The entries of the following table give the surface energy and mean nearest-neighbour distance of 9 films that contain vanadium, as computed with PET-OMAD-S in UPET 0.3.1.

| crystal | crystal structure | film | surface energy (J/m²) | mean nearest-neighbour distance (Å) |
|---|---|---|---|---|
| V2O5(010) | Pmmn | 5.8 Å | 0.68 | 1.69 |
| VWO4(010) | Cmmm | 10.1 Å | 1.09 | 1.90 |
| VIrO4(100) | Cmmm | 9.4 Å | 1.22 | 1.89 |
| TiVW2N2(100) | Imm2 | 4.2 Å | 1.86 | 2.04 |
| ScVNO(11-20) | R3m | 4.5 Å | 2.01 | 1.98 |
| VGaC2(11-20) | P6_3mc | 5.0 Å | 2.02 | 1.86 |
| HfVSi(100) | P4/nmm | 3.6 Å | 2.54 | 2.51 |
| V8Au(110) | I4/mmm | 6.3 Å | 2.95 | 2.52 |
| V2Cl(001) | C222 | 17.2 Å | 3.98 | 2.35 |

Among all entries, the highest surface energy is found for V2Cl(001) and the lowest surface energy for V2O5(010), with values of 3.98 J/m² and 0.68 J/m² respectively. On the whole, the mean nearest-neighbour distance follows the surface energy, with crystals of higher surface energy mostly showing a larger mean nearest-neighbour distance. The trend does not hold for every pair. For VGaC2(11-20) the surface energy is 2.02 J/m², higher than the 1.09 J/m² of VWO4(010), but the mean nearest-neighbour distance of VGaC2(11-20) is 1.86 Å, which is smaller than the 1.90 Å found for VWO4(010).